The table below lists the work function, surface energy and density of states near the Fermi level of 10 films that contain nickel, all calculated with PBEsol in SIESTA 5.4.2.

| crystal | crystal structure | film | work function (eV) | surface energy (J/m²) | DOS within 0.2 eV of the Fermi level (states/eV per atom) |
|---|---|---|---|---|---|
| Ni4WMo(100) | C2/m | 11.4 Å | 4.9 | 3.22 | 0.971 |
| VNiPt(001) | C2/c | 8.5 Å | 4.9 | 2.63 | 1.114 |
| NiPdGe2(100) | Pmn2_1 | 3.6 Å | 4.8 | 1.41 | 0.563 |
| CoNiSi2(001) | P2_1 | 13.3 Å | 4.7 | 1.67 | 0.473 |
| Al2NiCu(110) | P4/mmm | 6.1 Å | 4.6 | 1.70 | 0.413 |
| FeCoNi(010) | Imm2 | 5.3 Å | 4.5 | 3.07 | 1.227 |
| AlNiRu(001) | Cmcm | 5.7 Å | 4.5 | 2.46 | 1.106 |
| NiGe(110) | Pnma | 5.8 Å | 4.4 | 1.93 | 0.553 |
| Co4Ni(001) | Immm | 6.1 Å | 4.1 | 3.36 | 1.110 |
| Al3Ni(11-20) | R-3m | 8.5 Å | 4.0 | 1.55 | 0.434 |

- The highest surface energy we found belongs to Co4Ni(001), at 3.36 J/m². The lowest belongs to NiPdGe2(100), at 1.41 J/m².
- Most of the time, the crystals whose surface energy is higher are also the ones whose density of states near the Fermi level is higher.
- One case that goes against this is Al2NiCu(110) compared with NiPdGe2(100). With a surface energy of 1.70 J/m² against 1.41 J/m², Al2NiCu(110) has the higher surface energy, but its density of states near the Fermi level of 0.413 states/eV per atom is lower than the 0.563 states/eV per atom of NiPdGe2(100).